All entries in the table come from PBEsol calculations in GPAW 26.7.0 and give the ionisation energy and electron affinity of 7 sheets that contain sulfur. Crystal structures were taken from earlier PBE+D3(BJ) relaxations.

```
crystal                   form  ionisation energy (eV)  electron affinity (eV)
ZrSnS4                2 layers                    6.56                     6.5
HfPtS4            single layer                    5.98                     5.3
HfSeS       parallel, S over S                    5.72                     5.2
Hf2Se3S           single layer                    5.58                     5.2
PtSnS4            single layer                    6.13                     4.9
MoS2                  2 layers                    5.51                     4.3
WS2      turned 180°, S over W                    5.32                     4.0
```

WS2 sits at the bottom of the electron affinity range with 4.0 eV, and ZrSnS4 at the top with 6.5 eV. In most cases, the larger the electron affinity, the higher the ionisation energy. Exceptions exist. One is HfSeS, whose electron affinity of 5.2 eV is larger than the 4.9 eV of PtSnS4, while its ionisation energy of 5.72 eV is lower than the 6.13 eV of PtSnS4.